For 9 crystals of the NiAs type we computed the lattice parameter c and density of states near the Fermi level with PBEsol in Quantum ESPRESSO, and the results are collected in the table.

```
crystal,c (Å),DOS within 0.2 eV of the Fermi level (states/eV per atom)
LaI,9.4537,0.56
SbS,7.9691,0.43
LaP,7.3368,0.14
FeSi,6.9639,0.89
MnAs,5.3620,0.70
TiSb,6.2056,0.90
ZnAu,5.3797,0.26
ZnSe,6.0697,0.16
NiAs,4.9569,0.56
```

We looked for a trend between the density of states near the Fermi level and the lattice parameter c here and found none worth stating. Sorted from the highest density of states near the Fermi level to the lowest density of states near the Fermi level, the list starts with TiSb at 0.90 states/eV per atom and ends with LaP at 0.14 states/eV per atom.